# Calculated mean nearest-neighbour distance and band gap for crystals of space group R3m that contain chlorine

For 6 crystals of space group R3m that contain chlorine we calculated the mean nearest-neighbour distance and band gap with AM05, using SIESTA, and the results are collected in the following table. We list the mean atomic mass for reference. It is worked out from the formula, not from the calculations.

| crystal | mean nearest-neighbour distance (Å) | mean atomic mass (u) | band gap (eV) |
|---|---|---|---|
| AuSbAsCl | 2.7534 | 107.3 | 0.00 |
| CsSe3Cl | 2.6890 | 81.1 | 0.98 |
| Ag3TeS3Cl | 2.4888 | 72.9 | 1.10 |
| Cu3TeS3Cl | 2.3107 | 56.2 | 0.76 |
| CsS3Cl | 2.5370 | 52.9 | 1.54 |
| CsClO3 | 1.8804 | 43.3 | 4.95 |

The band gap spans from 0.00 eV for AuSbAsCl to 4.95 eV for CsClO3. As a rule of thumb for this table, the band gap is smaller in crystals whose mean atomic mass is higher. Not every pair fits. CsSe3Cl has a mean atomic mass of 81.1 u and Cu3TeS3Cl one of 56.2 u, so the mean atomic mass of CsSe3Cl is higher, but the band gap of CsSe3Cl is larger: 0.98 eV, compared with 0.76 eV for Cu3TeS3Cl.